Point defects in crystals that contain selenium and their calculated density of states near the Fermi level, distance to the site's neighbours and change in volume per atom

For 7 point defects in crystals that contain selenium, the density of states near the Fermi level, distance to the site's neighbours and change in volume per atom were calculated with r2SCAN+D3(BJ), using GPAW 26.7.0. The results are given in the table below.

| crystal | crystal structure | defect | DOS within 0.4 eV of the Fermi level (states/eV per atom) | mean distance to neighbours (Å) | change in volume (%) |
|---|---|---|---|---|---|
| NbWSe4 | P-6m2 | 25% Bi | 0.22 | 3.0733 | 4.9 |
| W2Te3Se | Pm | 25% Nb | 0.31 | 2.8291 | 0.5 |
| Ta2Se | P4/nmm | Cl-doped, cell of 24 atoms | 0.60 | 2.6982 | 0.1 |
| PtSe2 | CdI2 type | Sb-doped, cell of 27 atoms | 0.26 | 2.6757 | 3.5 |
| MoTeSe | Pmn2_1 | 25% As | 0.32 | 2.5231 | -5.1 |
| TaWSeS3 | P3m1 | 8.33% P | 0.32 | 2.4454 | 0.2 |
| VWSe2S2 | P3m1 | 25% P | 0.27 | 2.3138 | 0.1 |

Crystals with a larger change in volume per atom tend to have a lower density of states near the Fermi level. The tendency does not hold for every pair. For Cl-doped Ta2Se, the change in volume per atom is larger than for MoTeSe with 25% As (0.1 % and -5.1 %), but the density of states near the Fermi level is higher (0.60 states/eV per atom and 0.32 states/eV per atom). The density of states near the Fermi level ranges from 0.22 states/eV per atom for NbWSe4 with 25% Bi to 0.60 states/eV per atom for Cl-doped Ta2Se. The 4 crystals that contain tungsten have a mean density of states near the Fermi level of 0.28 states/eV per atom, while the others have a mean of 0.39 states/eV per atom.